**Results for films with (110) faces: ionisation energy, minimum direct gap and electron affinity**

The 15 films with (110) faces in the table below were calculated with LDA in GPAW, and for each we give the ionisation energy, minimum direct gap and electron affinity. The geometries used throughout were relaxed beforehand with PBEsol, a different method from the one used for the properties.

```
crystal        crystal structure                     film  ionisation energy (eV)  minimum direct gap (eV)  electron affinity (eV)
SiGeO4(110)               I4_1md                    8.6 Å                   8.718                      2.9                     5.8
Ga2SbP(110)                    –    9 Å, P at the surface                   5.069                      0.4                     4.8
CdS(110)             zinc blende                   10.3 Å                   6.144                      1.4                     4.7
BN(110)              zinc blende                   19.1 Å                   7.010                      2.9                     4.6
Li3Ag2I5(110)                  –  10 Å, Ag at the surface                   6.109                      1.6                     4.5
LiInSe2(110)               I-42d                    8.4 Å                   6.188                      1.7                     4.4
AlSb(110)            zinc blende                   13.1 Å                   5.040                      1.2                     4.4
Ga2SbAs(110)                   –   9 Å, As at the surface                   4.933                      0.7                     4.4
ZnSe(110)                      –   8 Å, Se at the surface                   5.919                      1.9                     4.1
ZnBeO2(110)                I-42d                    6.0 Å                   6.655                      3.0                     3.9
ZnS(110)             zinc blende                    9.5 Å                   6.267                      2.3                     3.9
Si(110)                     Ia-3          7.0 Å, H-capped                   4.803                      1.0                     3.8
MgCdTe2(110)               I-42d                    6.9 Å                   5.693                      1.9                     3.8
SiC(110)             zinc blende          7.7 Å, H-capped                   5.282                      2.1                     3.3
SiO2(110)                 C222_1                    4.4 Å                   8.370                      5.9                     2.4
```

Crystals with a higher ionisation energy tend to have a larger minimum direct gap as well, though not necessarily without exceptions. Compare CdS(110) and SiC(110). CdS(110) has the higher ionisation energy, 6.144 eV against 5.282 eV, yet the minimum direct gap of CdS(110), at 1.4 eV, is smaller than the 2.1 eV of SiC(110).